# Films with (110) faces and their calculated surface energy, work function and mean nearest-neighbour distance

This table covers 11 films with (110) faces. For each crystal it gives the surface energy, work function and mean nearest-neighbour distance. The values come from calculations with PBE, run in VASP.

| crystal | crystal structure | film | surface energy (J/m²) | work function (eV) | mean nearest-neighbour distance (Å) |
|---|---|---|---|---|---|
| ZrTiN2(110) | P4/mmm | 4.5 Å | 1.28 | 2.515 | 2.1218 |
| Zr5CN4(110) | I4/mmm | 6.9 Å | 1.38 | 2.527 | 2.2407 |
| SrCa(110) | P4/mmm | 17.3 Å | 0.40 | 2.590 | 4.0095 |
| KTl2Bi(110) | Heusler | 8.6 Å | 0.23 | 3.001 | 3.4678 |
| MgCuSn(110) | half-Heusler | 4.4 Å | 0.80 | 4.136 | 2.6334 |
| CuSn4(110) | Ccce | 5.7 Å | 0.34 | 4.238 | 2.7125 |
| InNi2Sn(110) | Heusler | 6.7 Å | 0.61 | 4.440 | 2.6837 |
| Fe3Pd2Pt(110) | P4/mmm | 5.8 Å | 1.88 | 4.720 | 2.6275 |
| AlCo(110) | CsCl type | 8.1 Å | 2.17 | 4.849 | 2.4374 |
| Al2PtRh(110) | P4/mmm | 4.4 Å | 1.38 | 4.869 | 2.5589 |
| NiRu(110) | P4/mmm | 16.5 Å | 2.50 | 4.872 | 2.5571 |

The surface energy ranges from 0.23 J/m² for KTl2Bi(110) to 2.50 J/m² for NiRu(110). Where the mean nearest-neighbour distance is larger, the surface energy is usually lower. Compare Fe3Pd2Pt(110) with ZrTiN2(110). The mean nearest-neighbour distance is larger for Fe3Pd2Pt(110) (2.6275 Å against 2.1218 Å). The surface energy is higher for Fe3Pd2Pt(110) (1.88 J/m² against 1.28 J/m²). This runs against the tendency. Al2PtRh(110) and NiRu(110) have nearly the same mean nearest-neighbour distance, 2.5589 Å and 2.5571 Å. Their surface energy differs clearly, with 1.38 J/m² against 2.50 J/m². Consider the 3 crystals that contain tin. Their surface energy has a mean of 0.58 J/m². The other crystals have a mean surface energy of 1.40 J/m².